We look at the minimum direct gaps of 13 crystals that contain calcium. The numbers are calculated, not measured. The method is revPBE, and the program is SIESTA. The geometries come from an earlier relaxation with PBE. The column for mean atomic mass comes from the chemical formula alone.

```
crystal	structure	mean atomic mass (u)	minimum direct gap (eV)
CaHfAl2O6	Imm2	36.9	4.2
CaHfAl2O6	R32	36.9	3.9
SrCaZr2O6	P4/mmm	40.6	3.6
CaAl4PbS8	P422	43.7	3.3
SrCaTiSnO6	I-4	39.0	2.8
CaAl4PbSe8	P422	70.5	2.7
BaCaTiSnO6	I-4	44.0	2.6
CaTa2O6	P4_2/mnm	55.3	2.6
Ca2Ta2O7	Fd-3m	50.4	2.2
Sr2CaTi2O7	I4mm	35.3	2.2
SrCaTi2O6	P4/mmm	31.9	2.1
CaAl4PbTe8	P422	98.3	1.7
Ca3BN3	P4/mmm	24.7	0.8
```

CaHfAl2O6 (Imm2) has the largest minimum direct gap here, 4.2 eV. Ca3BN3 has the smallest, 0.8 eV. There is no clear tendency linking the minimum direct gap to the mean atomic mass here.